### Calculated outward shift of the neighbours, maximum shift of a host atom and defect formation energy for point defects in crystals that contain molybdenum

Below you'll find outward shift of the neighbours, maximum shift of a host atom and defect formation energy of 7 point defects in crystals that contain molybdenum, as calculated with PET-OMat-S in UPET 0.3.1.

| crystal | crystal structure | defect | mean outward shift of neighbours (Å) | max. shift of a host atom (Å) | defect formation energy (eV) |
|---|---|---|---|---|---|
| PtIrMo6 | Pm-3 | Mo vacancy, cell of 31 atoms | -0.042 | 0.151 | 2.2 |
| MgAlMo4 | C2/m | Mo-on-Mg antisite, cell of 36 atoms | -0.036 | 0.129 | -0.6 |
| WMoSi2 | P-6m2 | Si vacancy, cell of 35 atoms | -0.005 | 0.094 | 3.0 |
| TaWMo5P7 | P3m1 | Mo vacancy (site 3 of 5), cell of 41 atoms | -0.083 | 0.086 | 2.5 |
| Pd4Mo | R-3m | Pd-on-Mo antisite, cell of 35 atoms | 0.017 | 0.063 | -0.4 |
| Ti2NbMoN4 | P3m1 | N vacancy (next to 3 Nb and 3 Ti), cell of 31 atoms | 0.038 | 0.045 | 3.2 |
| V2Mo8Si3Ge3 | C2 | Ge-on-Si antisite (next to 2 Ge and 8 Mo), cell of 32 atoms | 0.031 | 0.035 | 0.9 |

The Mo vacancy in PtIrMo6 has the largest maximum shift of a host atom here (0.151 Å), and the Ge-on-Si antisite in V2Mo8Si3Ge3 the smallest (0.035 Å). Mostly, the crystals with a larger outward shift of the neighbours show a smaller maximum shift of a host atom. Compare the Mo-on-Mg antisite in MgAlMo4 with the Mo vacancy in TaWMo5P7: the Mo-on-Mg antisite in MgAlMo4 has the larger outward shift of the neighbours, -0.036 Å against -0.083 Å, while its maximum shift of a host atom of 0.129 Å is larger than the 0.086 Å of the Mo vacancy in TaWMo5P7. Each defect is neutral, and the energies assume atoms are exchanged with the pure elements.